This table holds c-axis lattice thermal conductivity at 300 K, effective hole mass, minimum optical phonon frequency and maximum zone-centre phonon frequency without LO shift of 8 crystals that contain cadmium, each computed with r2SCAN using the unnamed plane-wave code.

| crystal | structure | c-axis lattice thermal conductivity at 300 K (W/(m K)) | hole mass (mₑ) | min. optical phonon at Γ (cm⁻¹) | max. phonon at Γ, no LO shift (cm⁻¹) |
|---|---|---|---|---|---|
| Zn3Cd3Se2S4 | P3m1 | 6 | 0.406 | 27.33 | 332 |
| Zn3CdSeS3 | P3m1 | 8 | 0.401 | 40.22 | 338 |
| CdZnS2 | P-4m2 | 13 | 0.378 | 70.12 | 308 |
| Mg2Zn2CdTe5 | I-4m2 | 4 | 0.354 | 34.14 | 296 |
| ZnCdO2 | P3m1 | 3 | 0.303 | 25.08 | 566 |
| Cd6Te3Se2S | P3m1 | 3 | 0.288 | 19.07 | 273 |
| Zn2Cd2Te3Se | P3m1 | 2 | 0.263 | 24.20 | 215 |
| Zn2Cd3Te5 | R3m | 3 | 0.242 | 22.50 | 185 |

In most cases a larger effective hole mass comes with a higher c-axis lattice thermal conductivity at 300 K. The comparison between Zn3Cd3Se2S4 and CdZnS2 breaks the pattern. The effective hole mass is 0.406 mₑ for Zn3Cd3Se2S4 and 0.378 mₑ for CdZnS2, but the c-axis lattice thermal conductivity at 300 K of Zn3Cd3Se2S4, 6 W/(m K), is lower than the 13 W/(m K) found for CdZnS2.